**Comparing distance to the site's neighbours, density of states near the Fermi level and change in volume per atom across point defects in crystals that contain titanium**

We used VASP with r2SCAN to calculate the distance to the site's neighbours, density of states near the Fermi level and change in volume per atom of 7 point defects in crystals that contain titanium. The table shows what came out.

```
crystal,crystal structure,defect,mean distance to neighbours (Å),DOS within 0.4 eV of the Fermi level (states/eV per atom),change in volume (%)
Ti4Si3Ge,Fmmm,8.33% Al,2.78,0.554,0.1
Zr3Ti2Si3,P6_3/mcm,12.5% Hf,2.77,0.534,1.0
Zr2Ti3N5,I4/mmm,20% C,2.25,0.382,1.7
Zr3TiN4,P4/mmm,"C-doped, cell of 32 atoms",2.24,0.358,0.6
HfTiN2,P4/mmm,25% W,2.20,0.347,-1.8
ZrTiSi4,F222,16.7% W,2.75,0.303,-0.7
Ti6C5N,P-3m1,4.17% Hf,2.22,0.190,1.0
```

When we compare the density of states near the Fermi level with the distance to the site's neighbours, we see that a higher density of states near the Fermi level usually comes with a larger distance to the site's neighbours. C-doped Zr3TiN4 and ZrTiSi4 with 16.7% W depart from this pattern. The density of states near the Fermi level is higher for C-doped Zr3TiN4 (0.358 states/eV per atom) than for ZrTiSi4 with 16.7% W (0.303 states/eV per atom), yet the distance to the site's neighbours of C-doped Zr3TiN4, at 2.24 Å, is smaller than the 2.75 Å found for ZrTiSi4 with 16.7% W.